The values in the table were obtained from r2SCAN calculations in the unnamed plane-wave code and cover the shear modulus and volume per atom of 11 crystals that contain silicon.

```
crystal,shear modulus (GPa),volume per atom (Å³)
TiSi3O8 (P2/m),190.11,8.43
SrCdSi (P-6m2),30.94,27.07
Ni3PtSi4 (Pm),90.48,12.72
ScGaSi2O7 (C2),77.69,10.83
MgZnSi4O10 (Amm2),91.30,9.52
Si3CO8 (C2),54.73,11.53
SiGe6Sn4C (Cm),43.59,24.00
Nb2SiC (P-6m2),73.37,13.90
Si3Ge (C2/m),65.98,20.73
CdCu2SiTe4 (Aem2),18.86,28.31
HfSiGeSnO8 (Cmm2),129.72,10.40
```

The shear modulus and the volume per atom mostly ran in opposite directions: crystals with a higher shear modulus generally showed a smaller volume per atom. Comparing Nb2SiC with Si3CO8 went against the tendency: the shear modulus of Nb2SiC was higher (73.37 GPa against 54.73 GPa), yet its volume per atom was larger (13.90 Å³ against 11.53 Å³). We compared the 5 crystals that contain oxygen with the rest: their mean volume per atom was 10.14 Å³, compared with 21.12 Å³ for the others. In this set, the volume per atom was largest for CdCu2SiTe4, with 28.31 Å³, and smallest for TiSi3O8, with 8.43 Å³.